**Crystals of space group Pmma: lattice parameter b, lattice parameter c and mean nearest-neighbour distance**

This table summarizes lattice parameter b, lattice parameter c and mean nearest-neighbour distance of 6 crystals of space group Pmma, as computed at the optB88-vdW level with VASP.

| crystal | b (Å) | c (Å) | mean nearest-neighbour distance (Å) |
|---|---|---|---|
| TiNi | 2.848 | 4.5899 | 2.542 |
| CoMo | 2.640 | 4.5947 | 2.591 |
| NiW | 2.662 | 4.6693 | 2.614 |
| NiMo | 2.627 | 4.6752 | 2.602 |
| RuMo | 2.817 | 4.7746 | 2.697 |
| VPt | 2.703 | 4.8109 | 2.681 |

Where the mean nearest-neighbour distance is larger, the lattice parameter c is usually larger too. An exception is NiW, whose mean nearest-neighbour distance of 2.614 Å exceeds that of NiMo (2.602 Å), yet whose lattice parameter c (4.6693 Å) is smaller than that of NiMo (4.6752 Å).